Calculated elastic constant C12, elastic constant C13 and Debye temperature for crystals that contain bismuth

The table lists 16 crystals that contain bismuth together with their elastic constant C12, elastic constant C13 and Debye temperature. All values were calculated with SevenNet-0 in SevenNet.

```
crystal            C12 (GPa)  C13 (GPa)  elastic Debye temperature (K)
NaBi (P4/mmm)          13.92         10                         117.62
GaBiO4 (P3_121)        15.93         12                         127.86
KBa4Bi3O (I4/mcm)      17.44         15                         140.46
CaLaBi (I4/mmm)        25.60         26                         144.99
Al2In2BiAs3 (R3m)      33.35         37                         189.96
LiBi (P4/mmm)          42.48         20                         126.33
InAuBi (P4/nmm)        45.29         41                          92.08
La4BiSb (I4mm)         47.62         43                         147.72
La2PdPtBi2 (R3m)       52.40         57                         170.23
NbSi2BiO8 (I-4m2)      72.12        139                         453.39
ScFeBi2O6 (R3)         78.66         36                         319.52
LaFe2BiO6 (R3)         92.33         51                         382.99
InNi2AuBi (P3m1)      100.53         73                         158.16
GaBi3O6 (R3)          112.85         53                         195.01
GaInBi2O6 (P-6m2)     121.47        119                         301.49
Al3BiO6 (R3)          129.59         75                         558.49
```

Most crystals with a higher elastic constant C12 also have a higher elastic constant C13. This is a tendency, not a strict rule. Not every pair fits. Compare GaBi3O6 (elastic constant C12 112.85 GPa, elastic constant C13 53 GPa) with NbSi2BiO8 (elastic constant C12 72.12 GPa, elastic constant C13 139 GPa). The elastic constant C12 is higher for GaBi3O6, and yet the elastic constant C13 is lower. Of all the crystals here, Al3BiO6 has the highest elastic constant C12, with 129.59 GPa. The lowest elastic constant C12 is found for NaBi, with 13.92 GPa. Calculations of this kind do not show whether all of these crystals can be made. Some of them exist only on paper.